# A table of distance to the site's neighbours, change in volume per atom and gap between filled and empty levels for point defects in crystals that contain oxygen

Below you will find 6 point defects in crystals that contain oxygen. Their distance to the site's neighbours, change in volume per atom and gap between filled and empty levels were calculated with SCAN+rVV10, and VASP was the program used.

```
crystal  crystal structure                      defect  mean distance to neighbours (Å)  change in volume (%)  gap between filled and empty levels (eV)
AlAgO2            P6_3/mmc                       25% S                             2.30                 15.80                                     0.000
WO3                 P6/mmm                    11.1% Ag                             1.95                 -0.07                                     0.000
SnO2              P4_2/mnm  Ge-doped, cell of 24 atoms                             2.30                  6.32                                     0.081
MgMoO4                P2/c  In-doped, cell of 24 atoms                             2.15                  2.85                                     0.130
SrBi2O4               C2/m  Cd-doped, cell of 28 atoms                             2.21                 -1.70                                     0.837
Pb3O4                 Pbam  Sn-doped, cell of 28 atoms                             2.11                 -1.43                                     1.115
```

As a general pattern, the gap between filled and empty levels tends to be smaller where the change in volume per atom is larger. Some crystals may not follow it. Looking closely, Ge-doped SnO2 and WO3 with 11.1% Ag do not fit the pattern. The change in volume per atom is 6.32 % for Ge-doped SnO2 and -0.07 % for WO3 with 11.1% Ag, while the gap between filled and empty levels is 0.081 eV for Ge-doped SnO2 and 0.000 eV for WO3 with 11.1% Ag, so the gap between filled and empty levels of Ge-doped SnO2 is larger. Looking down the column, AlAgO2 with 25% S has the largest change in volume per atom in the table (15.80 %), while Cd-doped SrBi2O4 has the smallest (-1.70 %).